**Maximum shift of a host atom and defect formation energy of nitrogen interstitials**

Here we compare 13 nitrogen interstitials by their maximum shift of a host atom and defect formation energy. All values come from calculations with PET-OMat-S in UPET 0.3.1.

```
crystal	crystal structure	defect	max. shift of a host atom (Å)	defect formation energy (eV)
Ta2Nb3WC3N3	P31m	N interstitial, cell of 37 atoms	0.651	3.67
SrLiN	P4_2/mmc	N interstitial, cell of 25 atoms	0.639	0.46
ZrTiSi2	Pmn2_1	N interstitial, cell of 33 atoms	0.146	0.22
Ti	fcc	N interstitial, cell of 28 atoms	0.050	-3.87
Sc2BC2	I4/mmm	N interstitial, −0.75% biaxial strain in the (001) plane, cell of 26 atoms	0.670	0.01
Ta4ZnSiC2	P-6m2	N interstitial, cell of 33 atoms	0.135	-0.41
AlPt	P2_13	N interstitial, cell of 33 atoms	0.344	2.51
ScGaInN3	P3m1	N interstitial, cell of 25 atoms	0.587	2.64
Fe2Ni	I4/mmm	N interstitial, cell of 28 atoms	0.105	-0.06
Fe	bcc	N interstitial, cell of 33 atoms	0.332	0.15
Al2Cu	I4/mcm	N interstitial, cell of 25 atoms	0.169	-1.42
PdSbSe	P2_13	N interstitial, cell of 25 atoms	0.352	2.55
AlPd	CsCl type	N interstitial, cell of 33 atoms	0.246	1.60
```

Crystals with a larger maximum shift of a host atom mostly have a higher defect formation energy as well. The N interstitial in Sc2BC2 runs against this tendency: its maximum shift of a host atom is larger than that of the N interstitial in AlPt (0.670 Å against 0.344 Å), yet its defect formation energy is lower (0.01 eV against 2.51 eV). If we average over the 3 crystals that contain nitrogen, we obtain a defect formation energy of 2.26 eV. The remaining crystals give 0.13 eV. Of all entries, the N interstitial in Ta2Nb3WC3N3 has the highest defect formation energy, at 3.67 eV, and the N interstitial in Ti the lowest defect formation energy, at -3.87 eV. Compare the N interstitial in Ta2Nb3WC3N3 and the N interstitial in SrLiN: the maximum shift of a host atom is 0.651 Å and 0.639 Å, nearly equal, while the defect formation energy is 3.67 eV and 0.46 eV.

The calculations treat the defects as neutral and take the pure elements as the source and sink of exchanged atoms.